# Computed density, formation energy and mean nearest-neighbour distance for crystals of space group Cmmm

For 11 crystals of space group Cmmm, the density, formation energy and mean nearest-neighbour distance were calculated with LDA, using Quantum ESPRESSO 7.5, and are collected in the table. The mean atomic mass is derived from the chemical formula rather than from the calculations.

```
crystal    density (g/cm³)  formation energy (eV/atom)  mean atomic mass (u)  mean nearest-neighbour distance (Å)
Mn2FePt3              15.9                      -0.116                125.16                               2.6124
LaYRu4Si4              7.5                      -0.905                 74.44                               2.5127
Ta2O5                  7.7                      -3.161                 63.13                               1.9241
TaRuO4                 8.9                      -2.282                 57.67                               1.9743
Y3InN4                 6.7                      -1.579                 54.70                               2.3621
Ga3InN4                7.9                      -0.236                 47.50                               2.1143
HfSiO4                 7.5                      -3.350                 45.10                               1.8339
NbRuO4                 6.6                      -2.181                 43.00                               1.9804
TiSi                   4.6                      -0.631                 37.98                               2.5973
VRuO4                  6.2                      -2.071                 36.00                               1.8820
ScAlGa2N4              5.9                      -1.117                 33.43                               2.0621
```

In general, the density is higher where the mean atomic mass is higher. An exception is seen for LaYRu4Si4 and Ga3InN4: LaYRu4Si4 has the higher mean atomic mass of the two (74.44 u against 47.50 u), yet its density is lower (7.5 g/cm³ against 7.9 g/cm³).

Although its atoms are heavier on average than those of Ga3InN4, LaYRu4Si4 is the less dense crystal. Each atom takes up more room (16.5 Å³ against 9.9 Å³), and density is the mean atomic mass divided by the volume per atom. The density increases steadily down the group in the series VRuO4 6.2 g/cm³, NbRuO4 6.6 g/cm³, TaRuO4 8.9 g/cm³, in which only one element is varied. Of the listed crystals, Mn2FePt3 has the highest density, at 15.9 g/cm³, and TiSi the lowest, at 4.6 g/cm³. Slightly too small volumes, and hence slightly too high densities, are usually given by LDA.